# Crystals that contain cobalt and their calculated net spin moment per atom and formation energy

In a series of Quantum ESPRESSO 7.5 calculations with PBEsol, the net spin moment per atom and formation energy were determined for 18 crystals that contain cobalt, and the table summarizes the outcome. The mean atomic mass listed for each crystal follows from its formula alone and does not come from the calculations.

\begin{tabular}{lrrrr}
\hline
crystal & structure & mean atomic mass (u) & net moment per atom (μB) & formation energy (eV/atom) \\
\hline
CoHg5O6 & P3m1 & 96 & 0.28 & -0.256 \\
CoCu4Ru & R-3m & 69 & 0.51 & 0.865 \\
CoPdSi2 & Pmmn & 55 & 0.09 & -0.482 \\
CoNiCu2 & R-3m & 61 & 0.46 & 0.083 \\
FeCoB & Ima2 & 42 & 1.00 & -0.345 \\
MnCoSi & P6\_3/mmc & 47 & 0.83 & -0.481 \\
LiCoPO4 & I-4 & 23 & 0.43 & -1.901 \\
CoNi3Pd2 & C2 & 75 & 0.77 & 0.083 \\
CoCu2Ag2 & R3m & 80 & 0.34 & 0.240 \\
CoNi & Imma & 59 & 1.15 & 0.006 \\
Li2CoNiO4 & I-4m2 & 24 & 0.12 & -1.394 \\
Ca2CoAg & P4/mmm & 62 & 0.17 & 0.139 \\
Co6Cu5Ru3 & P3m1 & 70 & 0.59 & 0.157 \\
SrCoO3 & cubic perovskite & 39 & 0.50 & -1.827 \\
Co2AuSn & P-6m2 & 108 & 0.63 & 0.294 \\
Hf2CoNiSi2 & R3m & 88 & 0.10 & -0.715 \\
Fe2Co2Ni3Pd & Pmm2 & 64 & 1.40 & -0.037 \\
CoNi3 & Cmmm & 59 & 0.91 & 0.007 \\
\hline
\end{tabular}

On the whole, the mean atomic mass is higher where the formation energy is higher, even if not every pair of crystals follows this pattern. Not all crystals follow the trend, as CoNiCu2 and Hf2CoNiSi2 show. The formation energy is higher for CoNiCu2 (0.083 eV/atom versus -0.715 eV/atom), but the mean atomic mass of CoNiCu2, 61 u, is lower than that of Hf2CoNiSi2, 88 u. A second departure from this tendency appears for Ca2CoAg and CoHg5O6: although Ca2CoAg has the higher formation energy (0.139 eV/atom against -0.256 eV/atom), its mean atomic mass of 62 u is lower than the 96 u found for CoHg5O6. The mean formation energy amounts to -1.345 eV/atom among the 4 crystals that contain oxygen and to -0.013 eV/atom among the remaining ones. The calculated formation energy reaches its largest value for CoCu4Ru, namely 0.865 eV/atom, and its smallest for LiCoPO4, namely -1.901 eV/atom.